Crystals of space group C222_1: calculated band gaps

The table lists the band gaps of 8 crystals of space group C222_1, calculated with PBE in GPAW. A prior relaxation with PBEsol provided the crystal structures for these calculations. The column for mean atomic mass is derived from the formula alone.

| crystal | mean atomic mass (u) | band gap (eV) |
|---|---|---|
| SiGeO4 | 27.45 | 4.43 |
| Lu3TaO7 | 74.35 | 3.33 |
| SnSiO4 | 35.13 | 3.07 |
| BaTiO3 | 46.64 | 2.03 |
| Ga2InP3 | 57.86 | 1.36 |
| Si4GeSn | 50.61 | 0.41 |
| Ga2InAs3 | 79.84 | 0.17 |
| CsCuI3 | 115.43 | 0.15 |

Most crystals with a higher mean atomic mass show a smaller band gap, although the pattern is not strict. The tendency does not hold for Lu3TaO7 and BaTiO3. With 74.35 u against 46.64 u, Lu3TaO7 leads in mean atomic mass, while its band gap of 3.33 eV is larger than the 2.03 eV of BaTiO3.